We use VASP with r2SCAN to calculate the maximum gap near the Fermi level and distance to the site's neighbours of 10 point defects in crystals that contain oxygen. The table shows the results.

```
crystal     crystal structure                      defect  max. gap near the Fermi level (eV)  mean distance to neighbours (Å)
Al2O3                    R-3c  As-doped, cell of 40 atoms                               4.144                           2.0931
Mg3ZnO4                 Pm-3m  Li-doped, cell of 32 atoms                               4.134                           2.1374
ZnSiO3                    R-3   B-doped, cell of 40 atoms                               4.039                           2.0472
Mg2Al3GaO8                 Cm  Si-doped, cell of 28 atoms                               3.812                           1.9011
GaBO3                    R-3c  Sn-doped, cell of 40 atoms                               3.247                           2.1974
Ta2O5                    Cmmm  Nb-doped, cell of 28 atoms                               2.501                           1.9984
K3TaO8                  I-42m  Sr-doped, cell of 24 atoms                               2.027                           2.5278
Ta3NbO10                   Cm                        5% N                               1.623                           1.9499
La2O3                   P-3m1                    11.1% Si                               0.988                           3.0105
K3TaNb2O9                  Cm                     11.1% N                               0.893                           2.0571
```

For this set of crystals, knowing the maximum gap near the Fermi level tells us little about the distance to the site's neighbours. The distance to the site's neighbours ranges from 1.9011 Å for Si-doped Mg2Al3GaO8 up to 3.0105 Å for La2O3 with 11.1% Si.